Computed minimum optical phonon frequency and Poisson's ratio for crystals that contain sulfur

Calculated minimum optical phonon frequency and Poisson's ratio (method LDA, code CP2K) are tabulated for 10 crystals that contain sulfur.

| crystal | structure | min. optical phonon at Γ (cm⁻¹) | Poisson's ratio |
|---|---|---|---|
| MnCoS | half-Heusler | 228.61 | 0.4422 |
| CaCdHg6S8 | P-42m | 20.00 | 0.4023 |
| Cd2TeS | P-4m2 | 40.62 | 0.3650 |
| ZnSn3S4 | Pm-3m | −103.26 | 0.2957 |
| Sn3Se4S2 | Cm | 52.31 | 0.2592 |
| SnSeS | P3m1 | 149.83 | 0.2565 |
| GeAs2Te3S | R3m | 34.86 | 0.2543 |
| Bi2Sb2Te5S | Cm | 36.65 | 0.2453 |
| Ca5SeS4 | C2/m | 107.70 | 0.2198 |
| GaSBr | Pmmn | 24.11 | 0.2061 |

No systematic dependence of the minimum optical phonon frequency on the Poisson's ratio is apparent. The minimum optical phonon frequency ranges from −103.26 cm⁻¹ for ZnSn3S4 to 228.61 cm⁻¹ for MnCoS.

Negative entries in the phonon table denote imaginary frequencies. They indicate that the structure is not stable in this form.